# Results for crystals of space group C2: Young's modulus, transverse speed of sound and density

The Young's modulus, transverse speed of sound and density in the following table are calculated values. They were obtained with PET-MAD-S 1.6 in UPET 0.3.1 for 14 crystals of space group C2. The mean atomic mass in the table is not a result of the calculations. It follows directly from the chemical formula.

```
crystal        Young's modulus (GPa)  transverse speed of sound (km/s)  density (g/cm³)  mean atomic mass (u)
Cd2Hg3Te4Se                       34                             1.346              6.9                 141.6
Cd2Sn2Bi3Sb                       41                             1.520              6.7                 151.4
CaMgZn2Sn2Se8                     31                             1.647              4.4                  76.0
ZnCdCu4Ge2Te8                     56                             1.897              5.9                  99.9
ZnAlInTe2S2                       53                             2.160              4.5                  75.2
Ga3InCd2S8                        50                             2.207              4.0                  57.5
Cd2Sn2AsP3                        68                             2.274              5.0                  78.8
Mg10GaTl                          45                             2.311              3.2                  43.1
Cd2Ge2AsP3                        86                             2.623              4.8                  67.2
Ta4As3P                          244                             2.848             12.0                 122.4
Cd2Si2AsP3                        97                             2.985              4.3                  56.1
Nb4As3P                          228                             3.449              7.6                  78.4
SiGe3Sn2N8                       231                             3.912              5.8                  42.5
MgZn3Si2Sn2N8                    229                             4.057              5.5                  39.1
```

- The Young's modulus and the transverse speed of sound tend to move together in this table, although not every pair of crystals follows the pattern.
- ZnCdCu4Ge2Te8 and Mg10GaTl go against this tendency. The Young's modulus is 56 GPa for ZnCdCu4Ge2Te8 and 45 GPa for Mg10GaTl, so it is higher for ZnCdCu4Ge2Te8, but the transverse speed of sound of ZnCdCu4Ge2Te8 is lower: 1.897 km/s compared with 2.311 km/s.
- Likewise, Ta4As3P has a higher Young's modulus than Nb4As3P (244 GPa and 228 GPa), although the transverse speed of sound of Ta4As3P, 2.848 km/s, is lower than the 3.449 km/s found for Nb4As3P.